# Table of work function, maximum atomic spin moment and surface energy for films that contain nickel

The table lists the work function, maximum atomic spin moment and surface energy of 11 films that contain nickel, calculated with PBE in Quantum ESPRESSO 7.5.

| crystal | crystal structure | film | work function (eV) | max. spin moment of an atom (μB) | surface energy (J/m²) |
|---|---|---|---|---|---|
| NiAg(11-20) | WC type | 5.5 Å | 4.31 | 0.574 | 1.1 |
| MnNiSb(110) | half-Heusler | 10.4 Å | 4.47 | 3.681 | 1.2 |
| Ni3Pd2(100) | C2/m | 11.2 Å | 4.85 | 0.905 | 1.8 |
| Fe2NiPt(110) | Pmmm | 8.6 Å | 4.95 | 2.970 | 1.9 |
| Ni2Cu(11-20) | CdI2 type | 3.8 Å | 4.43 | 0.757 | 2.0 |
| NiPt(110) | P4/mmm | 5.8 Å | 5.27 | 0.920 | 2.1 |
| Fe3Ni2(001) | Immm | 13.3 Å | 4.41 | 2.697 | 2.2 |
| FeNi(11-20) | WC type | 8.8 Å | 4.26 | 2.988 | 2.2 |
| FeNi2(110) | I4/mmm | 8.9 Å | 4.64 | 3.016 | 2.3 |
| Fe2CoNi(010) | Cm | 7.5 Å | 4.16 | 2.915 | 2.3 |
| CoNiB(110) | Fmmm | 7.2 Å | 4.71 | 1.341 | 2.5 |

The work function ranges from 4.16 eV for Fe2CoNi(010) to 5.27 eV for NiPt(110). In this table, the surface energy and the work function are not related in any clear way.